# Mean nearest-neighbour distance and band gap for a set of crystals that contain silicon

The table lists mean nearest-neighbour distance and band gap for 13 crystals that contain silicon, calculated with PBEsol in VASP.

\begin{tabular}{lrrr}
\hline
crystal & structure & mean nearest-neighbour distance (Å) & band gap (eV) \\
\hline
Li4Zn2SiGeO8 & Pm & 1.7994 & 3.455 \\
CoNi3Si4 & Pm & 2.2572 & 0.000 \\
Pd6Si2Ge & P-62c & 2.4706 & 0.000 \\
TaVSi4 & C2/m & 2.5729 & 0.000 \\
InCuSi2O6 & C2/c & 1.6869 & 1.324 \\
SiPbO3 & cubic perovskite & 2.0068 & 1.558 \\
V2Co3Si4 & P-3m1 & 2.2995 & 0.000 \\
HfSiGeN4 & I2\_12\_12\_1 & 1.8087 & 2.683 \\
Ti4Si3Ge & Fmmm & 2.6192 & 0.000 \\
W2SiGeO8 & I-4 & 1.8406 & 0.000 \\
Mg3ZnSi2Sn2O12 & R3 & 1.8817 & 3.077 \\
InSiCN & P3m1 & 1.8970 & 1.551 \\
Hf2Ti4SiGeO16 & I222 & 1.8871 & 2.297 \\
\hline
\end{tabular}

Mg3ZnSi2Sn2O12 and InSiCN have nearly the same mean nearest-neighbour distance (1.8817 Å and 1.8970 Å) but clearly different band gaps (3.077 eV and 1.551 eV). A larger mean nearest-neighbour distance mostly goes with a smaller band gap in this table. The tendency does not hold for SiPbO3 compared with W2SiGeO8. With mean nearest-neighbour distance values of 2.0068 Å and 1.8406 Å, their band gaps are 1.558 eV and 0.000 eV, so the band gap of SiPbO3 is larger.